This table summarizes density of states near the Fermi level and Fermi velocity of 15 crystals of space group R-3m, as computed at the PBEsol level with VASP. The structures used here come from relaxations with PBE. Mean atomic mass is derived from composition, not from the calculations.

```
crystal	DOS within 0.2 eV of the Fermi level (states/eV per atom)	mean atomic mass (u)	mean Fermi velocity (×10⁵ m/s)
PtTe	0.473	161.34	7.76
WMo3	0.584	117.92	7.41
LaY	1.301	113.91	3.34
Cd2TeSe	0.324	107.85	4.61
HgPtO2	0.858	106.92	3.60
TaAl	0.639	103.97	4.73
Hf2CO	0.262	96.25	6.86
NiPd	1.680	82.56	2.75
FeRu	1.234	78.46	3.84
ZnNi	0.768	62.04	4.12
Nb2CN	0.311	52.96	7.24
AlCu	0.312	45.26	9.85
NbVC2	0.451	41.97	4.68
ZrTiN2	0.405	41.78	6.58
Ca2P	0.624	37.04	2.92
```

The highest Fermi velocity in the table belongs to AlCu (9.85 ×10⁵ m/s), the lowest to NiPd (2.75 ×10⁵ m/s). Where the density of states near the Fermi level is higher, the Fermi velocity is usually lower. This does not hold for WMo3 and Cd2TeSe: WMo3 has the higher density of states near the Fermi level (0.584 states/eV per atom against 0.324 states/eV per atom), but its Fermi velocity is higher (7.41 ×10⁵ m/s against 4.61 ×10⁵ m/s).